### Table of maximum atomic spin moment, gap between filled and empty levels and change in volume per atom for point defects in crystals that contain carbon

The table holds maximum atomic spin moment, gap between filled and empty levels and change in volume per atom for 10 point defects in crystals that contain carbon. The values come from r2SCAN+rVV10 calculations run in the unnamed code.

```
crystal	crystal structure	defect	max. spin moment of an atom (μB)	gap between filled and empty levels (eV)	change in volume (%)
MnCN2	R-3m	As-doped, cell of 32 atoms	4.4	1.362	5.286
Sc4C3	I-43d	Mn-doped, cell of 28 atoms	3.1	0.000	-1.117
SiC	P6_3mc	Nb-doped, cell of 32 atoms	0.4	0.000	2.706
Al4CO4	Cmc2_1	6.25% Pb	0.3	0.982	2.514
HgCN2	P2_1/c	As-doped, cell of 32 atoms	0.3	0.512	1.862
CaCO3	R-3c	F-doped, cell of 40 atoms	0.3	1.095	0.335
Y2CN2O2	P6_3/mmc	Al-doped, cell of 42 atoms	0.1	0.000	2.591
ZnCN2	I-42d	Ge-doped, cell of 32 atoms	0.1	0.543	5.994
Y2C3N6	C2/m	Ge-doped, cell of 33 atoms	0.1	1.000	5.294
C	R-3m	P-doped, cell of 64 atoms	0.1	0.000	4.253
```

Change in volume per atom does not follow gap between filled and empty levels in any clear way across these crystals.